SIESTA calculations with AM05 gave the minimum direct gap, electron affinity and mean nearest-neighbour distance of the 11 films that contain oxygen tabulated below.

```
crystal        crystal structure    film  minimum direct gap (eV)  electron affinity (eV)  mean nearest-neighbour distance (Å)
LaLuO3(11-20)               P3m1   3.7 Å                    3.466                    0.90                                 2.14
CsClO3(11-20)                R3m   9.5 Å                    4.931                    1.25                                 1.86
RbReO4(001)               I4_1/a   9.7 Å                    4.237                    3.09                                 1.95
YNbO4(001)                  P2/c   7.9 Å                    3.565                    3.47                                 1.94
NbCuO3(100)                 C2/m  10.2 Å                    1.499                    4.16                                 1.86
Cu2O(111)                  Pn-3m   7.3 Å                    0.672                    4.23                                 1.84
Ta2O5(010)                  Cmmm  19.7 Å                    1.893                    4.50                                 1.93
TiSnO4(100)                I-4m2   3.9 Å                    3.092                    5.01                                 1.91
GeO2(0001)                P3_221   7.6 Å                    2.582                    5.57                                 1.78
In2O3(0001)               P3_121   7.4 Å                    0.692                    5.87                                 2.09
Ta2ZnO6(001)            P4_2/mnm   4.6 Å                    0.711                    7.16                                 1.85
```

Where the electron affinity is larger, the minimum direct gap is mostly smaller. TiSnO4(100) is an exception: its electron affinity is larger than that of NbCuO3(100) (5.01 eV against 4.16 eV), yet its minimum direct gap is larger (3.092 eV against 1.499 eV). Another exception concerns GeO2(0001), whose electron affinity of 5.57 eV is larger than the 4.23 eV of Cu2O(111), but whose minimum direct gap of 2.582 eV is larger than the 0.672 eV of Cu2O(111).